For 14 crystals of three elements we give the maximum atomic spin moment and mean nearest-neighbour distance. All values were computed with PBEsol using the unnamed plane-wave code.

| crystal | structure | max. spin moment of an atom (μB) | mean nearest-neighbour distance (Å) |
|---|---|---|---|
| TiAl10W | P312 | 0.305 | 2.7579 |
| Al5Co2Pt3 | Cmmm | 0.632 | 2.5110 |
| RuPbO3 | cubic perovskite | 0.649 | 2.1270 |
| FePt3B4 | Pm | 0.766 | 1.9968 |
| Co2NiO4 | spinel | 1.176 | 1.8968 |
| ZnCoTe2 | P-4m2 | 1.604 | 2.5189 |
| Co10NiRh5 | Pm | 1.773 | 2.4649 |
| Fe3Ni4Pt | I4/mmm | 2.766 | 2.5248 |
| FeCo2Ge | Heusler | 2.792 | 2.4464 |
| InFe3Co4 | Pmmm | 2.813 | 2.4297 |
| FeNi6Pt | Pmm2 | 2.861 | 2.4719 |
| Fe3Ni8Pt | Pmmm | 2.873 | 2.4690 |
| Nd2NiO4 | Fmmm | 2.913 | 2.0662 |
| MnNiSb | half-Heusler | 3.528 | 2.5189 |

In this table the maximum atomic spin moment and the mean nearest-neighbour distance show no clear relation. At 2.7579 Å, the mean nearest-neighbour distance of TiAl10W is the largest in the table. That of Co2NiO4, 1.8968 Å, is the smallest.